**Effective hole mass and volume per atom calculated for crystals of four elements**

We report here the effective hole mass and volume per atom of 15 crystals of four elements, as calculated at the r2SCAN+D3(BJ) level in VASP 6.6.1.

| crystal | hole mass (mₑ) | volume per atom (Å³) |
|---|---|---|
| BiSb3Te5Se (Cm) | 0.109 | 32.50 |
| Bi4Te4SeS (P2/m) | 0.197 | 32.39 |
| Ga6Te4SeS (Cm) | 0.459 | 28.52 |
| ZrPtSn2Se8 (P2/m) | 0.496 | 25.42 |
| Ge3SnSe4S4 (P1) | 0.566 | 27.12 |
| GeSn3Se4S4 (P1) | 0.590 | 28.85 |
| Sb2TeSeS (R3m) | 0.598 | 27.69 |
| Si2Sb2Te3S3 (P1) | 0.824 | 28.21 |
| In4Sb4Se3S (Cm) | 0.829 | 32.70 |
| Bi4SeS3Cl4 (Pm) | 0.869 | 26.45 |
| ZrHfSnS6 (P3m1) | 0.870 | 22.61 |
| W2SnSe2S4 (Cm) | 0.930 | 20.57 |
| Mo4Te2SeS5 (Cm) | 1.009 | 20.24 |
| Cd3Bi2S2Cl8 (C2/m) | 1.785 | 25.99 |
| ZrHfMo4O16 (C2/m) | 2.198 | 14.45 |

In general, the effective hole mass tends to be smaller where the volume per atom is larger. This tendency is not without exceptions. In4Sb4Se3S has a larger volume per atom than ZrPtSn2Se8 (32.70 Å³ against 25.42 Å³), yet its effective hole mass is larger (0.829 mₑ against 0.496 mₑ). Crystals that contain zirconium, of which there are 3, show a mean volume per atom of 20.83 Å³, against 27.60 Å³ for the rest of the table. Bi4SeS3Cl4 and Cd3Bi2S2Cl8 have almost the same volume per atom (26.45 Å³ and 25.99 Å³) but clearly different values of the effective hole mass (0.869 mₑ and 1.785 mₑ).